## Calculated volume per atom and density of crystals of space group C2

The table lists the volume per atom and density of 11 crystals of space group C2, calculated with PBE in VASP 6.6.1. The mean atomic mass is not a calculated result but follows from the formula.

| crystal | mean atomic mass (u) | volume per atom (Å³) | density (g/cm³) |
|---|---|---|---|
| CuSb2 | 102.4 | 23.28 | 7.30 |
| As | 74.9 | 24.34 | 5.11 |
| MgCd3Te4 | 109.0 | 35.85 | 5.05 |
| Si2Sn | 58.3 | 22.55 | 4.29 |
| Mg5ZnO6 | 23.6 | 9.67 | 4.05 |
| Mg5NiS6 | 31.0 | 17.19 | 3.00 |
| ZnS4 | 38.7 | 22.07 | 2.91 |
| Si5P2 | 28.9 | 19.13 | 2.51 |
| Al5P2 | 28.1 | 20.70 | 2.26 |
| LiF | 13.0 | 12.16 | 1.77 |
| CuH8 | 8.0 | 9.88 | 1.34 |

At 7.30 g/cm³, the density of CuSb2 is the highest in the table. At 1.34 g/cm³, that of CuH8 is the lowest. Crystals with a higher density mostly have a higher mean atomic mass as well. Mg5ZnO6 and ZnS4 run against this: Mg5ZnO6 has the higher density (4.05 g/cm³ against 2.91 g/cm³), yet its mean atomic mass is lower (23.6 u against 38.7 u). Volume per atom explains the result: 22.07 Å³ for ZnS4 and 9.67 Å³ for Mg5ZnO6. Since density is mean atomic mass over this volume, ZnS4 is less dense despite its heavier atoms.